Point defects in crystals that contain zinc: defect formation energy and gap between filled and empty levels

Below are defect formation energy and gap between filled and empty levels for 11 point defects in crystals that contain zinc, as obtained from calculations with PBE in GPAW.

| crystal | crystal structure | defect | defect formation energy (eV) | gap between filled and empty levels (eV) |
|---|---|---|---|---|
| MgZn3Se2S2 | P3m1 | Mg vacancy, cell of 31 atoms | 4.31 | 0.000 |
| ZnSiN2 | P3m1 | N-on-Si antisite, cell of 36 atoms | 3.18 | 0.000 |
| ZnCdO2 | Cm | O vacancy (site 4 of 6), cell of 35 atoms | 2.85 | 0.940 |
| Mg5Zn2O7 | C2/m | Zn-on-Mg antisite (site 3 of 3), cell of 28 atoms | 2.82 | 2.599 |
| ZnTe | wurtzite | Zn vacancy, +1% biaxial strain in the (0001) plane, cell of 35 atoms | 2.37 | 0.000 |
| ZnSnN2 | R3m | N vacancy (next to 3 Sn and 1 Zn), cell of 27 atoms | 1.25 | 0.000 |
| Mg3Zn2CdO6 | Cm | Cd-on-Zn antisite (site 1 of 2), cell of 36 atoms | 0.94 | 1.310 |
| Zn5TeSeS3 | R3m | Te-on-S antisite (site 2 of 3), cell of 30 atoms | 0.84 | 0.361 |
| Zn3Se2S | P6_3mc | S-on-Se antisite (site 1 of 2), cell of 36 atoms | -0.22 | 1.296 |
| Zn3SeS2 | Cm | S-on-Se antisite, +1.2% biaxial strain in the (11-20) plane, cell of 24 atoms | -0.22 | 1.381 |
| ZnHgSeS | P3m1 | Zn-on-Hg antisite (site 4 of 4), cell of 48 atoms | -1.23 | 0.000 |

In this table, defect formation energy and gap between filled and empty levels appear unrelated. The Mg vacancy in MgZn3Se2S2 has the highest defect formation energy, at 4.31 eV. The Zn-on-Hg antisite in ZnHgSeS has the lowest, at -1.23 eV.